Each of the 11 hafnium-doped crystals that contain boron in this table comes with its change in volume per atom and substitution energy, as calculated with PBEsol in VASP.

| crystal | crystal structure | defect | change in volume (%) | substitution energy (eV) |
|---|---|---|---|---|
| YCo4B | P6/mmm | Hf-doped, cell of 36 atoms | -1.283 | -0.2 |
| TiCrB4 | P6/mmm | Hf-doped, cell of 24 atoms | 2.588 | 0.5 |
| VBO3 | R-3c | Hf-doped, cell of 40 atoms | 2.846 | -2.8 |
| YMg2B6 | Cmmm | Hf-doped, cell of 36 atoms | -2.002 | -1.2 |
| ZrTaB4 | P6/mmm | Hf-doped, cell of 24 atoms | -0.424 | 0.0 |
| YRh3B | Pm-3m | Hf-doped, cell of 35 atoms | -0.752 | -0.4 |
| NbB2 | P6/mmm | Hf-doped, +1.2% biaxial strain in the (0001) plane, cell of 24 atoms | 0.612 | -0.9 |
| LaB6 | Pm-3m | Hf-doped, cell of 28 atoms | -1.105 | 4.1 |
| ScCo3B2 | P6/mmm | Hf-doped, cell of 36 atoms | -0.093 | -0.3 |
| YB6 | Pm-3m | Hf-doped, cell of 56 atoms | -0.586 | 3.6 |
| YRu3B2 | P6/mmm | Hf-doped, cell of 36 atoms | -0.627 | 0.1 |

In this table, substitution energy and change in volume per atom show no clear connection. No crystal in the table exceeds the substitution energy of Hf-doped LaB6, at 4.1 eV, and none falls below that of Hf-doped VBO3, at -2.8 eV. For these defects, which are neutral, the energies are given for atoms exchanged with the pure elements.